## Results for crystals of space group Pm-3m: mean nearest-neighbour distance and density

Scope: 11 crystals of space group Pm-3m. Quantities: mean nearest-neighbour distance and density. Method: PBE, run in Quantum ESPRESSO 7.5.

\begin{tabular}{lrr}
\hline
crystal & mean nearest-neighbour distance (Å) & density (g/cm³) \\
\hline
Na3LiCl4 & 2.7958 & 2.07 \\
Rb3NaH4 & 2.9101 & 2.39 \\
K4Br3Cl & 3.3149 & 2.46 \\
Ba3PbS4 & 3.1644 & 4.90 \\
SrCd3F8 & 2.4043 & 5.51 \\
Sr3BiN & 2.8417 & 5.58 \\
La3YN4 & 2.6111 & 6.55 \\
AlCo3C & 2.0116 & 6.99 \\
Fe4N & 2.0522 & 7.24 \\
Mn3AgN & 2.1686 & 7.41 \\
LaPd3B & 2.3904 & 9.05 \\
\hline
\end{tabular}

The density and the mean nearest-neighbour distance tend to move in opposite directions. Where the density is higher, the mean nearest-neighbour distance is mostly smaller. Compare Ba3PbS4 and Na3LiCl4. The density is 4.90 g/cm³ for Ba3PbS4 and 2.07 g/cm³ for Na3LiCl4, and the mean nearest-neighbour distance is 3.1644 Å for Ba3PbS4 and 2.7958 Å for Na3LiCl4. The crystal with the higher density thus has the larger mean nearest-neighbour distance, against the tendency. The mean nearest-neighbour distance ranges from 2.0116 Å for AlCo3C to 3.3149 Å for K4Br3Cl. As a rule, PBE volumes are slightly larger than measured, so the densities are slightly low.